Here the density and net spin moment per atom of 9 crystals of space group C2/m are shown. Each value was calculated in the unnamed code, with PBEsol as the method.

```
crystal     density (g/cm³)  net moment per atom (μB)
MgVSe2                 5.16                       0.0
MgVS2                  3.61                       0.0
Al5FeCu4               5.51                       0.1
MnRhSb6                7.51                       0.2
CoCuAg2               10.06                       0.4
Ti2MnSe2S2             5.20                       0.5
Mn2PtIr               16.20                       0.7
EuGaO3                 6.52                       1.2
Fe5Ni2                 8.63                       1.8
```

The density ranges from 3.61 g/cm³ for MgVS2 to 16.20 g/cm³ for Mn2PtIr. As a rule, crystals with a higher density are seen to have a larger net spin moment per atom as well, although there are exceptions. Not all crystals follow the trend, as CoCuAg2 and EuGaO3 show. The density is higher for CoCuAg2 (10.06 g/cm³ versus 6.52 g/cm³), but the net spin moment per atom of CoCuAg2, 0.4 μB, is smaller than that of EuGaO3, 1.2 μB.